## Crystals of two elements, density of states near the Fermi level, volume per atom and maximum zone-centre phonon frequency without LO shift

Calculated density of states near the Fermi level, volume per atom and maximum zone-centre phonon frequency without LO shift for 6 crystals of two elements (SCAN, VASP).

| crystal | structure | DOS within 0.2 eV of the Fermi level (states/eV per atom) | volume per atom (Å³) | max. phonon at Γ, no LO shift (cm⁻¹) |
|---|---|---|---|---|
| TaNb | P4/mmm | 1.11 | 18.2 | 173 |
| HfRu | CsCl type | 0.18 | 16.4 | 165 |
| CdAu3 | Cu3Au type | 0.30 | 17.6 | 145 |
| InSe | rock salt | 0.48 | 25.1 | 128 |
| BiTe | rock salt | 0.70 | 33.2 | 104 |
| BaCd | CsCl type | 0.72 | 37.3 | 99 |

Where the volume per atom is larger, the density of states near the Fermi level tends to be higher as well. The trend fails for BiTe and TaNb. Although the volume per atom of BiTe is larger (33.2 Å³, against 18.2 Å³), its density of states near the Fermi level is lower, at 0.70 states/eV per atom against 1.11 states/eV per atom. TaNb has the highest density of states near the Fermi level, at 1.11 states/eV per atom. HfRu has the lowest, at 0.18 states/eV per atom.